The table holds calculated band gaps of 11 crystals that contain carbon. Method: rSCAN. Program: GPAW 26.7.0. The structures used here come from a relaxation with PBE. That step came first. The mean atomic mass is not a calculated result. It follows from the formula.

```
crystal       structure  band gap (eV)  mean atomic mass (u)
Si3GeC4            P3m1            1.5                    26
ZrNbCN           P4/mmm            0.0                    53
Ga2Fe3Co3C         P4mm            0.0                    55
SiGeC14            Imm2            1.8                    17
GeSe4C               Cc            1.4                    67
LiC6             P6/mmm            0.0                    11
TiC            P6_3/mmc            0.0                    30
CaC2               Cmcm            0.0                    21
SrC2               C2/c            2.6                    37
SiPbC2              R3m            0.8                    65
TiC         zinc blende            0.7                    30
```

The mean atomic mass varies without clear relation to the band gap.